**Point defects in crystals that contain silicon: defect formation energy, outward shift of the neighbours and maximum shift of a host atom**

This table holds calculated defect formation energy, outward shift of the neighbours and maximum shift of a host atom for 7 point defects in crystals that contain silicon. The method is r2SCAN, the program VASP.

```
crystal    crystal structure                                               defect  defect formation energy (eV)  mean outward shift of neighbours (Å)  max. shift of a host atom (Å)
SiGe2SnO8               Cmmm  O vacancy (next to 2 Ge and 1 Sn), cell of 23 atoms                           4.4                                 −0.17                          0.684
Si5Sn3                  P3m1          Sn vacancy (next to 4 Sn), cell of 31 atoms                          −0.1                                 −0.51                          0.550
SiGe4                   C2/m                  Ge-on-Si antisite, cell of 30 atoms                           0.0                                  0.04                          0.040
CoNi3Si8                Cmmm           Ni vacancy (site 2 of 2), cell of 23 atoms                           2.8                                 −0.06                          0.192
TiIrSi2               P2_1/m                  Ti-on-Ir antisite, cell of 32 atoms                           0.8                                  0.09                          0.322
Si3Ge5                  P3m1           Ge vacancy (site 1 of 5), cell of 31 atoms                           2.8                                 −0.62                          2.112
TiSiC2                  P3m1           Ti vacancy (site 1 of 3), cell of 35 atoms                           8.4                                  0.13                          0.293
```

A larger maximum shift of a host atom tends to go with a smaller outward shift of the neighbours. Exceptions exist. For the Ti-on-Ir antisite in TiIrSi2, the maximum shift of a host atom is 0.322 Å and the outward shift of the neighbours 0.09 Å, for the Ni vacancy in CoNi3Si8 they are 0.192 Å and −0.06 Å, so the maximum shift of a host atom of the Ti-on-Ir antisite in TiIrSi2 is larger while its outward shift of the neighbours is larger. The largest outward shift of the neighbours in the table belongs to the Ti vacancy in TiSiC2, 0.13 Å, the smallest to the Ge vacancy in Si3Ge5, −0.62 Å.

The energies given are for neutral defects whose atoms come from or go to the pure elements.